For 11 crystals that contain hafnium, we calculated density of states near the Fermi level, mean nearest-neighbour distance and density with SCAN in VASP 6.6.1. The results are in the table.

| crystal | structure | DOS within 0.2 eV of the Fermi level (states/eV per atom) | mean nearest-neighbour distance (Å) | density (g/cm³) |
|---|---|---|---|---|
| HfOs | CsCl type | 0.15 | 2.78 | 18.43 |
| HfTiAl4 | F-43m | 0.34 | 2.74 | 5.66 |
| Hf2Al3Ir | R-3m | 0.54 | 2.70 | 10.73 |
| HfTiSi2 | Pmmm | 0.47 | 2.67 | 7.39 |
| HfTi3Si4 | Pmmm | 0.50 | 2.65 | 5.93 |
| HfVSi2 | Pmmm | 0.60 | 2.60 | 7.90 |
| Hf3Si2 | P4/mbm | 0.66 | 2.60 | 11.16 |
| HfSi2 | Cmcm | 0.21 | 2.55 | 8.14 |
| ScHfCo4 | F-43m | 1.03 | 2.52 | 9.94 |
| HfTiSiC | Pmn2_1 | 0.42 | 2.26 | 7.79 |
| ZrHf2RuN4 | Pmmm | 0.33 | 2.21 | 11.24 |

We see no clear link between the density of states near the Fermi level and the mean nearest-neighbour distance here.